# Computed values of distance to the site's neighbours and change in volume per atom in point defects in crystals that contain cadmium

SIESTA 5.4.2 was used with optB88-vdW to calculate distance to the site's neighbours and change in volume per atom. The calculations cover 10 point defects in crystals that contain cadmium. The table below gives the results.

\begin{tabular}{lrrrr}
\hline
crystal & crystal structure & defect & mean distance to neighbours (Å) & change in volume (\%) \\
\hline
ZnCdO2 & P3m1 & La-doped, cell of 36 atoms & 2.28 & 2.342 \\
ZnCdHgS3 & P3m1 & In-doped, +2\% biaxial strain in the (0001) plane, cell of 24 atoms & 2.64 & 1.821 \\
MgZn2CdS4 & R3m & Al-doped, cell of 32 atoms & 2.36 & 1.393 \\
MgZnCdS3 & P3m1 & In-doped, cell of 36 atoms & 2.63 & 1.243 \\
Cd6Se5S & P3m1 & Te-doped, cell of 36 atoms & 2.81 & 1.102 \\
CdZnS2 & P3m1 & 25\% Sb & 2.74 & 0.552 \\
Zn2Cd3Te5 & Imm2 & 10\% Cl & 2.68 & -0.432 \\
CdSiP2 & I-42d & Fe-doped, cell of 40 atoms & 2.37 & -1.390 \\
CdHgS2 & R3m & Zn-doped, cell of 28 atoms & 2.36 & -1.937 \\
CdO & zinc blende & Al-doped, cell of 32 atoms & 1.84 & -2.883 \\
\hline
\end{tabular}

Of all crystals in the table, Te-doped Cd6Se5S has the largest distance to the site's neighbours, with 2.81 Å. Al-doped CdO has the smallest, with 1.84 Å. No clear tendency links the distance to the site's neighbours to the change in volume per atom in these data.

Averaged over the 6 crystals that contain sulfur, the distance to the site's neighbours is 2.59 Å. Averaged over the others, it is 2.29 Å. Compare Al-doped MgZn2CdS4 with Fe-doped CdSiP2. Their distance to the site's neighbours values, 2.36 Å and 2.37 Å, are nearly the same. Their change in volume per atom values, 1.393 % and −1.390 %, are clearly different.